**Lattice parameter a and Fermi velocity across a set of crystals of space group P-6m2**

This table collects calculated values for 7 crystals of space group P-6m2. The properties shown are lattice parameter a and Fermi velocity, and every value comes from vdW-DF-C09 calculations in SIESTA.

```
crystal  a (Å)  mean Fermi velocity (×10⁵ m/s)
Fe2GeP    3.29                           2.095
TaNbN2    2.94                           4.549
TiNbN2    2.91                           2.428
TiMoN2    2.85                           2.088
TaNbP2    3.30                           3.501
Al2CuAg   2.86                           8.590
YZrHf2    3.24                           2.694
```

Sorting the crystals by lattice parameter a does not bring any order into the Fermi velocity. In this table, the two properties are not clearly related.